This page collects calculated density of states near the Fermi level and work function for 18 films that contain nickel. The calculations were carried out in Quantum ESPRESSO at the PBEsol level. Prior to these calculations, the structures were relaxed with PBE.

```json
[
  {"crystal": "FeNi3(111)", "crystal structure": "–", "film": "8 Å, Ni at the surface", "DOS within 0.2 eV of the Fermi level (states/eV per atom)": 0.859, "work function (eV)": 5.148},
  {"crystal": "NiPtSi2(100)", "crystal structure": "Pmn2_1", "film": "8.8 Å", "DOS within 0.2 eV of the Fermi level (states/eV per atom)": 0.443, "work function (eV)": 4.955},
  {"crystal": "LiNiO2(001)", "crystal structure": "I4_1/amd", "film": "8.3 Å", "DOS within 0.2 eV of the Fermi level (states/eV per atom)": 0.496, "work function (eV)": 4.954},
  {"crystal": "Al2NiRh(110)", "crystal structure": "P4/mmm", "film": "4.2 Å", "DOS within 0.2 eV of the Fermi level (states/eV per atom)": 0.568, "work function (eV)": 4.867},
  {"crystal": "Ni2PtIrSi4(010)", "crystal structure": "–", "film": "12 Å, Ir at the surface", "DOS within 0.2 eV of the Fermi level (states/eV per atom)": 0.372, "work function (eV)": 4.862},
  {"crystal": "AlNi(110)", "crystal structure": "CsCl type", "film": "12.3 Å", "DOS within 0.2 eV of the Fermi level (states/eV per atom)": 0.492, "work function (eV)": 4.855},
  {"crystal": "NiPdSiGe(010)", "crystal structure": "–", "film": "12 Å, Ge at the surface", "DOS within 0.2 eV of the Fermi level (states/eV per atom)": 0.535, "work function (eV)": 4.806},
  {"crystal": "Ni3S2(10-11)", "crystal structure": "R32", "film": "12.2 Å", "DOS within 0.2 eV of the Fermi level (states/eV per atom)": 0.527, "work function (eV)": 4.716},
  {"crystal": "Al3Ni2(0001)", "crystal structure": "–", "film": "12 Å, Ni at the surface", "DOS within 0.2 eV of the Fermi level (states/eV per atom)": 0.612, "work function (eV)": 4.694},
  {"crystal": "NiSi(001)", "crystal structure": "P2_13", "film": "6.8 Å", "DOS within 0.2 eV of the Fermi level (states/eV per atom)": 0.387, "work function (eV)": 4.685},
  {"crystal": "HfNi4As2(001)", "crystal structure": "–", "film": "8 Å, Ni at the surface", "DOS within 0.2 eV of the Fermi level (states/eV per atom)": 0.830, "work function (eV)": 4.683},
  {"crystal": "Ni4Mo(110)", "crystal structure": "I4/m", "film": "8.1 Å", "DOS within 0.2 eV of the Fermi level (states/eV per atom)": 1.312, "work function (eV)": 4.664},
  {"crystal": "Al2CoNi(110)", "crystal structure": "Pmm2", "film": "8.7 Å", "DOS within 0.2 eV of the Fermi level (states/eV per atom)": 0.876, "work function (eV)": 4.632},
  {"crystal": "Ni2SiGe(010)", "crystal structure": "P2_1/m", "film": "5.1 Å", "DOS within 0.2 eV of the Fermi level (states/eV per atom)": 0.505, "work function (eV)": 4.595},
  {"crystal": "Ni4Si3Ge(001)", "crystal structure": "–", "film": "11 Å, Ge at the surface", "DOS within 0.2 eV of the Fermi level (states/eV per atom)": 0.402, "work function (eV)": 4.563},
  {"crystal": "Ni2PdPtSi4(010)", "crystal structure": "–", "film": "12 Å, Pd at the surface", "DOS within 0.2 eV of the Fermi level (states/eV per atom)": 0.481, "work function (eV)": 4.431},
  {"crystal": "TiNi(100)", "crystal structure": "–", "film": "8 Å, Ti at the surface", "DOS within 0.2 eV of the Fermi level (states/eV per atom)": 1.006, "work function (eV)": 3.262},
  {"crystal": "HfTi2Ni3(100)", "crystal structure": "–", "film": "8 Å, Hf at the surface", "DOS within 0.2 eV of the Fermi level (states/eV per atom)": 0.805, "work function (eV)": 3.041}
]
```

When the work function and the density of states near the Fermi level are compared across the table, no consistent relation is found. Al3Ni2(0001) and Ni4Mo(110) have nearly the same work function (4.694 eV and 4.664 eV) but clearly different density of states near the Fermi level values (0.612 states/eV per atom and 1.312 states/eV per atom). For FeNi3(111), a work function of 5.148 eV is calculated, which is the largest in the table. The smallest work function is that of HfTi2Ni3(100), 3.041 eV.